This table contains the electron affinity, minimum direct gap and ionisation energy of 12 films with (110) faces. All values were obtained from calculations with PBEsol in the unnamed code.

| crystal | crystal structure | film | electron affinity (eV) | minimum direct gap (eV) | ionisation energy (eV) |
|---|---|---|---|---|---|
| Ba3ZnN2O(110) | P4/mmm | 5.7 Å | 1.438 | 0.71 | 2.1 |
| BaSe(110) | rock salt | 9.3 Å | 2.109 | 2.02 | 4.0 |
| KNaSe(110) | half-Heusler | 7.7 Å | 2.195 | 1.88 | 4.0 |
| MgO(110) | – | 12 Å, Mg at the surface | 2.524 | 2.15 | 4.7 |
| SrGeF6(110) | Fm-3m | 5.9 Å | 3.007 | 5.53 | 8.5 |
| CuI(110) | zinc blende | 19.0 Å | 3.188 | 1.42 | 4.6 |
| Pb4TeSe2S(110) | P4mm | 12.3 Å | 3.735 | 0.72 | 4.4 |
| SnPb4Se5(110) | I4/mmm | 9.1 Å | 3.761 | 0.52 | 4.2 |
| Th5Si5Se4O16(110) | – | 13 Å, Se at the surface | 3.896 | 1.57 | 5.5 |
| GaAlP2(110) | I-42d | 7.7 Å | 4.375 | 1.63 | 5.6 |
| AlP(110) | zinc blende | 15.5 Å | 4.606 | 1.60 | 5.7 |
| Cu2SiS3(110) | Cmc2_1 | 5.4 Å | 4.641 | 1.15 | 5.4 |

Crystals with a higher ionisation energy tend to have a larger electron affinity as well, although the relation is not strict. The tendency does not hold for SrGeF6(110) and Cu2SiS3(110). The ionisation energy is 8.5 eV for SrGeF6(110) and 5.4 eV for Cu2SiS3(110), but the electron affinity of SrGeF6(110), 3.007 eV, is smaller than the 4.641 eV of Cu2SiS3(110). A further exception is found for MgO(110) and SnPb4Se5(110). Although MgO(110) has the higher ionisation energy (4.7 eV against 4.2 eV), its electron affinity of 2.524 eV is smaller than that of SnPb4Se5(110), which is 3.761 eV.